# Band gap, electron affinity and mean nearest-neighbour distance of films with (101) faces

The table lists the band gap, electron affinity and mean nearest-neighbour distance of 9 films with (101) faces, calculated with HSE06 in the unnamed plane-wave code.

| crystal | crystal structure | film | band gap (eV) | electron affinity (eV) | mean nearest-neighbour distance (Å) |
|---|---|---|---|---|---|
| SrAlGaSe4(101) | P4/nbm | 12.0 Å | 2.86 | 3.51 | 2.465 |
| LaZnPO(101) | P4/nmm | 10.9 Å | 1.84 | 1.27 | 2.353 |
| HfGeO4(101) | I4_1/a | 13.2 Å | 5.14 | 2.11 | 1.815 |
| LaNbO4(101) | I4_1/a | 4.9 Å | 5.78 | 1.93 | 1.907 |
| TiO2(101) | I4_1/amd | 7.0 Å | 4.47 | 4.23 | 1.841 |
| BeO(101) | P4_2/mnm | 4.6 Å | 6.92 | 1.40 | 1.515 |
| YVO4(101) | I4_1/a | 4.6 Å | 5.12 | 2.78 | 1.777 |
| SiO2(101) | P4_12_12 | 12.3 Å | 7.33 | 2.11 | 1.615 |
| BiVO4(101) | I4_1/a | 4.7 Å | 4.60 | 2.97 | 1.759 |

- Of the crystals listed, SrAlGaSe4(101) has the largest mean nearest-neighbour distance, at 2.465 Å, and BeO(101) the smallest, at 1.515 Å.
- Crystals with a larger band gap tend to have a smaller mean nearest-neighbour distance, though not in every case.
- LaNbO4(101) has a larger band gap than BiVO4(101) (5.78 eV against 4.60 eV). Its mean nearest-neighbour distance, at 1.907 Å, is nevertheless larger than the 1.759 Å of BiVO4(101).